**Comparison of films with (100) faces by work function and mean nearest-neighbour distance**

Calculated values of work function and mean nearest-neighbour distance for 15 films with (100) faces are collected in the table. All calculations used PBEsol and were run in GPAW.

\begin{tabular}{lrrrr}
\hline
crystal & crystal structure & film & work function (eV) & mean nearest-neighbour distance (Å) \\
\hline
PdSeS(100) & Pca2\_1 & 11.4 Å & 5.14 & 2.2707 \\
FeCoNi(100) & C2/m & 6.0 Å & 5.10 & 2.4441 \\
MoSiGe(100) & Pnma & 12.4 Å & 4.98 & 2.5209 \\
Cu3Sn(100) & Pmmn & 8.5 Å & 4.67 & 2.6092 \\
Rh2Sn(100) & Pnma & 8.3 Å & 4.50 & 2.5944 \\
Al2CuAu(100) & P2\_1/m & 12.4 Å & 4.48 & 2.5015 \\
TaNbN2(100) & Imm2 & 8.8 Å & 4.33 & 2.1398 \\
TiGeSb(100) & P4/nmm & 7.4 Å & 4.24 & 2.6775 \\
CaPd2As2(100) & I4/mmm & 8.6 Å & 4.19 & 2.5720 \\
In(100) & I4/mmm & 11.5 Å & 3.97 & 3.1953 \\
TiSi2(100) & Fddd & 3.6 Å & 3.95 & 2.4542 \\
MgPb(100) & – & 11 Å, Mg at the surface & 3.82 & 3.1312 \\
Y3Au2(100) & P4/mbm & 12.1 Å & 3.54 & 2.9109 \\
LiZr(100) & P4/nmm & 4.5 Å & 3.33 & 2.9488 \\
YPt(100) & Pnma & 10.4 Å & 2.57 & 2.8295 \\
\hline
\end{tabular}

- The work function ranges from 2.57 eV for YPt(100) to 5.14 eV for PdSeS(100).
- Crystals with a larger work function tend to have a smaller mean nearest-neighbour distance.
- Compared with TiSi2(100), Cu3Sn(100) has a larger work function (4.67 eV against 3.95 eV) but a larger mean nearest-neighbour distance (2.6092 Å against 2.4542 Å), contrary to the trend.
- Although the work function is almost equal for the two crystals (3.97 eV for In(100), 3.95 eV for TiSi2(100)), they differ clearly in mean nearest-neighbour distance (3.1953 Å against 2.4542 Å).